Calculations with PBE in SIESTA 5.4.2 gave density and mean nearest-neighbour distance for 10 crystals that contain gallium. The table collects the results. Mean atomic masses come from the chemical formula alone.

| crystal | structure | mean atomic mass (u) | density (g/cm³) | mean nearest-neighbour distance (Å) |
|---|---|---|---|---|
| Li3Al2GaO6 | C2/m | 20.0 | 3.819 | 1.993 |
| AlGa2InP4 | Pm | 50.6 | 3.728 | 2.416 |
| GaAlN2 | P3m1 | 31.2 | 4.587 | 1.927 |
| CsGaSe3 | P2_1/c | 87.9 | 4.133 | 2.704 |
| La2Al3Ga3Pd4 | P6/mmm | 82.8 | 7.252 | 2.750 |
| BaGaCuH6 | F-43m | 30.7 | 4.258 | 1.958 |
| GaInO3 | R32 | 46.5 | 6.516 | 2.070 |
| GaCuSeS | I2_12_12_1 | 61.1 | 4.797 | 2.356 |
| GaIn2BSb4 | R3m | 99.7 | 5.388 | 2.613 |
| GaF3 | R-3c | 31.7 | 4.339 | 1.933 |

- The mean nearest-neighbour distance ranges from 1.927 Å for GaAlN2 to 2.750 Å for La2Al3Ga3Pd4.
- Where the mean nearest-neighbour distance is larger, the mean atomic mass is usually higher too.
- Compare Li3Al2GaO6 with GaAlN2. The mean nearest-neighbour distance of Li3Al2GaO6 is larger: 1.993 Å against 1.927 Å. The mean atomic mass of Li3Al2GaO6 is lower: 20.0 u against 31.2 u.

Volumes from PBE tend to be slightly too large. The resulting densities are slightly too low. Some crystals in this set exist only on paper. Calculations of this kind cannot tell which ones can be made.